**Crystals of space group Im-3m: bulk modulus and maximum zone-centre phonon frequency without LO shift**

Calculations with PET-OMat-S, run in UPET, supply the bulk modulus and maximum zone-centre phonon frequency without LO shift of the 15 crystals of space group Im-3m in the table. The mean atomic mass in the table follows from the formula and not from the calculations.

<table>
<tr><th>crystal</th><th>bulk modulus (GPa)</th><th>max. phonon at Γ, no LO shift (cm⁻¹)</th><th>mean atomic mass (u)</th></tr>
<tr><td>Li4Pt</td><td>33</td><td>435.6</td><td>44.6</td></tr>
<tr><td>Al4Co3Rh</td><td>176</td><td>392.3</td><td>48.5</td></tr>
<tr><td>Al4Ni3Rh</td><td>164</td><td>367.3</td><td>48.4</td></tr>
<tr><td>Mn3Fe5</td><td>210</td><td>316.4</td><td>55.5</td></tr>
<tr><td>Mn3Co5</td><td>154</td><td>299.6</td><td>57.4</td></tr>
<tr><td>Fe4Co3Pd</td><td>170</td><td>295.4</td><td>63.3</td></tr>
<tr><td>Ti4Ni7Ge6</td><td>154</td><td>279.1</td><td>61.1</td></tr>
<tr><td>Ti4Co3Ni</td><td>151</td><td>276.6</td><td>53.4</td></tr>
<tr><td>Zr4Ni7Ge6</td><td>154</td><td>260.6</td><td>71.3</td></tr>
<tr><td>Zr4Ir7Ge6</td><td>194</td><td>256.9</td><td>126.2</td></tr>
<tr><td>Hf4Ni7Ge6</td><td>160</td><td>256.6</td><td>91.8</td></tr>
<tr><td>Ta3Mo5</td><td>230</td><td>238.0</td><td>127.8</td></tr>
<tr><td>Cd7Pd3</td><td>61</td><td>180.7</td><td>110.6</td></tr>
<tr><td>Y3ScHg4</td><td>65</td><td>154.5</td><td>139.3</td></tr>
<tr><td>AgSe3</td><td>72</td><td>133.6</td><td>86.2</td></tr>
</table>

The table shows a tendency for the maximum zone-centre phonon frequency without LO shift to decrease as the mean atomic mass increases. Compare Zr4Ir7Ge6 with AgSe3: the mean atomic mass of Zr4Ir7Ge6, 126.2 u, exceeds that of AgSe3, 86.2 u, yet the maximum zone-centre phonon frequency without LO shift of Zr4Ir7Ge6, 256.9 cm⁻¹, is higher than the 133.6 cm⁻¹ of AgSe3. Replacing one element by the next in its group lowers the maximum zone-centre phonon frequency without LO shift each time: Ti4Ni7Ge6 279.1 cm⁻¹, Zr4Ni7Ge6 260.6 cm⁻¹, Hf4Ni7Ge6 256.6 cm⁻¹. AgSe3 has the lowest maximum zone-centre phonon frequency without LO shift of the set and Li4Pt the highest, with 133.6 cm⁻¹ and 435.6 cm⁻¹.